Band gap, electron affinity and ionisation energy of films that contain magnesium

Using PBEsol+D3 in SIESTA, we calculated the band gap, electron affinity and ionisation energy of 7 films that contain magnesium, and the results are listed below. Structure relaxation was done separately, with PBE, ahead of the calculations reported here.

| crystal | crystal structure | film | band gap (eV) | electron affinity (eV) | ionisation energy (eV) |
|---|---|---|---|---|---|
| Mg2SnO4(100) | Pbam | 13.0 Å | 1.603 | 4.8 | 6.409 |
| MgCd4Se5(11-20) | R3m | 8.7 Å | 1.657 | 4.2 | 5.816 |
| Mg2ZnCdO4(11-20) | P3m1 | 6.7 Å | 1.627 | 3.9 | 5.505 |
| MgCd2SeS2(11-20) | P3m1 | 6.3 Å | 2.173 | 3.7 | 5.885 |
| MgZn3Se2S2(11-20) | P3m1 | 10.0 Å | 2.378 | 3.4 | 5.819 |
| MgZnO2(11-20) | R3m | 4.9 Å | 2.087 | 3.3 | 5.388 |
| MgZn4SeS4(11-20) | R3m | 3.9 Å | 3.412 | 2.8 | 6.223 |

At the top end of the ionisation energy range sits Mg2SnO4(100) with 6.409 eV, and at the bottom end sits MgZnO2(11-20) with 5.388 eV. There is no obvious link between electron affinity and ionisation energy among these crystals. On average, the ionisation energy is 5.734 eV for the 4 crystals that contain zinc, and 6.037 eV for the others.